## Point defects in crystals that contain tungsten: change in volume per atom and distance to the site's neighbours

For 7 point defects in crystals that contain tungsten, the table gives the change in volume per atom and distance to the site's neighbours as calculated with PBEsol in the unnamed code.

| crystal | crystal structure | defect | change in volume (%) | mean distance to neighbours (Å) |
|---|---|---|---|---|
| WP2 | Cmc2_1 | 4.17% C | -1.548 | 1.883 |
| WO3 | P4/ncc | 25% Ce | 9.868 | 2.193 |
| WSi2 | I4/mmm | Er-doped, cell of 27 atoms | 2.957 | 2.693 |
| Ta2NbW5 | P2/m | 25% Hf | 0.808 | 2.797 |
| WMo | CsCl type | 12.5% Pb | 2.663 | 2.819 |
| W | bcc | Bi-doped, cell of 32 atoms | 1.327 | 2.825 |
| BaWO4 | I4_1/a | Cs-doped, cell of 24 atoms | 4.050 | 2.915 |

In this table, distance to the site's neighbours and change in volume per atom show no clear relation. The largest change in volume per atom belongs to WO3 with 25% Ce at 9.868 %, the smallest change in volume per atom to WP2 with 4.17% C at -1.548 %.